Using PET-OMat-S within UPET 0.3.1, we calculated the density and mean nearest-neighbour distance of 13 crystals of space group Pmn2_1. The results are collected in the table. The mean atomic mass is fixed by the chemical formula and therefore does not depend on the calculations.

```
crystal    density (g/cm³)  mean atomic mass (u)  mean nearest-neighbour distance (Å)
CoIrSi2               9.65                    77                                 2.34
ZnCu2SiS4             3.95                    44                                 2.22
GaInSb2               5.36                   107                                 2.73
Mn3O2F4               4.16                    30                                 1.99
TiCrO4                4.02                    27                                 1.93
Ta2NbCrP4             8.59                    79                                 2.46
InCoCuSb              8.23                    90                                 2.56
Ir2B3C               11.31                    71                                 1.83
HfNiSiGe              9.06                    84                                 2.45
VW2N3                12.99                    77                                 2.14
SiGe2C                4.92                    46                                 2.10
HfTiSi2               7.30                    71                                 2.53
ScAlAsP               3.20                    44                                 2.45
```

Among the crystals considered, GaInSb2 has the largest mean nearest-neighbour distance (2.73 Å), while Ir2B3C has the smallest (1.83 Å). The mean nearest-neighbour distance generally follows the mean atomic mass, being larger in crystals whose mean atomic mass is higher. A counterexample is given by VW2N3 and ScAlAsP. With a mean atomic mass of 77 u, VW2N3 exceeds ScAlAsP (44 u) in this respect, but its mean nearest-neighbour distance, 2.14 Å, is smaller than the 2.45 Å found for ScAlAsP. Whether all of these crystals can actually be made is not determined by calculations of this type, and some exist only in theory.